**A look at band gap and ionisation energy in sheets that contain molybdenum**

The table below lists the band gap and ionisation energy of 9 sheets that contain molybdenum, all calculated with LDA in GPAW. These calculations start from structures that had already been relaxed with another method, rev-vdW-DF2.

| crystal | form | band gap (eV) | ionisation energy (eV) |
|---|---|---|---|
| MoO3 | 3 layers | 1.5 | 8.563 |
| WMoTe2Se2 | single layer | 1.3 | 5.079 |
| Mo2SeS3 | 2 layers | 1.2 | 5.936 |
| WMoS4 | 2 layers | 1.2 | 5.662 |
| MoTe2 | turned 180°, Te over Te | 1.1 | 5.088 |
| MoS2 | 3 layers | 1.0 | 5.621 |
| MoSe2 | 3 layers | 1.0 | 5.327 |
| WMoTe4 | 2 layers | 1.0 | 5.011 |
| MoBr2O2 | 2 layers | 0.9 | 6.814 |

Sorting the crystals by band gap does not bring any clear order to their ionisation energies. MoO3 has the largest band gap in the table, at 1.5 eV, and MoBr2O2 the smallest, at 0.9 eV.